I ran PET-MAD-S 1.6 calculations in UPET 0.3.1 for 15 point defects in crystals that contain indium, and the table collects their maximum shift of a host atom and outward shift of the neighbours.

| crystal | crystal structure | defect | max. shift of a host atom (Å) | mean outward shift of neighbours (Å) |
|---|---|---|---|---|
| In3Au2Sb | R3m | Sb-on-Au antisite (next to 5 In and 3 Sb), +2% biaxial strain in the (0001) plane, cell of 24 atoms | 0.19 | 0.14 |
| In2SiS | R3m | In-on-Si antisite, cell of 28 atoms | 0.20 | 0.14 |
| AlGaInAs3 | P3m1 | In-on-Ga antisite, cell of 24 atoms | 0.15 | 0.12 |
| GaInAs2 | R3m | As vacancy (next to 3 Ga and 1 In), cell of 27 atoms | 0.81 | 0.12 |
| Sc2AlInN4 | Pmmm | In vacancy, cell of 31 atoms | 0.16 | 0.10 |
| In2TeSe | R-3m | Se-on-In antisite, cell of 28 atoms | 0.17 | 0.10 |
| Al3InCu2 | Fmm2 | In-on-Al antisite (7-fold site), cell of 36 atoms | 0.22 | 0.08 |
| CaIn2 | P6_3/mmc | Ca-on-In antisite, cell of 36 atoms | 0.10 | 0.05 |
| Ga2InAs2P | Imm2 | Ga-on-P antisite, cell of 30 atoms | 0.08 | 0.02 |
| Sc4InN5 | R-3m | N vacancy (site 2 of 3), cell of 29 atoms | 0.11 | 0.02 |
| LiIn | CsCl type | Li-on-In antisite, cell of 32 atoms | 0.04 | 0.00 |
| AlGa3In2N6 | Cm | Al-on-Ga antisite (site 2 of 3), cell of 36 atoms | 0.05 | -0.05 |
| LaLu2Ga4In5 | Pmm2 | In vacancy (site 2 of 5), cell of 23 atoms | 0.59 | -0.13 |
| In8As5P3 | Pm | As vacancy (site 2 of 5), cell of 31 atoms | 0.65 | -0.17 |
| AlGaIn4P6 | Cm | In vacancy (site 2 of 4), cell of 35 atoms | 1.13 | -0.44 |

Outward shift of the neighbours does not follow maximum shift of a host atom in any obvious way in these data.